The density and mean nearest-neighbour distance given here for 13 crystals that contain germanium are calculated values (AM05, VASP 6.6.1). The mean atomic mass is not a calculated result but follows directly from the chemical formula.

```
crystal      structure  density (g/cm³)  mean atomic mass (u)  mean nearest-neighbour distance (Å)
GeBi2Te2Se2      I-4m2             7.05                129.10                                 2.92
Ta4AlGeC2        P-6m2            12.58                105.93                                 2.32
ZnCu2GeTe4         I-4             6.00                 96.94                                 2.56
GeSn              Pmma             5.48                 95.67                                 2.60
InRh2Ge3          Fmm2             9.14                 89.75                                 2.61
SiGe4Sn3          Fmm2             5.20                 84.34                                 2.53
CeNi2Ge2        I4/mmm             8.37                 80.55                                 2.50
NbCo6Si2Ge4      P-6m2             8.35                 61.01                                 2.39
SiGe2         P6_3/mmc             5.63                 57.78                                 2.70
Si5Ge3            Cmm2             3.52                 44.79                                 2.38
Ti4AlGeC2        P-6m2             4.92                 39.39                                 2.27
Si4GeC3          P-43m             3.63                 27.63                                 1.99
Si6GeSnO16        Fmmm             4.93                 25.66                                 1.79
```

Among the listed crystals, the mean nearest-neighbour distance is largest for GeBi2Te2Se2 (2.92 Å) and smallest for Si6GeSnO16 (1.79 Å). In general, the mean atomic mass is higher where the mean nearest-neighbour distance is larger. An exception is SiGe2: its mean nearest-neighbour distance is larger than that of Ta4AlGeC2 (2.70 Å against 2.32 Å), yet its mean atomic mass is lower (57.78 u against 105.93 u).

These results do not show that every listed crystal can be prepared. Some of the structures are hypothetical.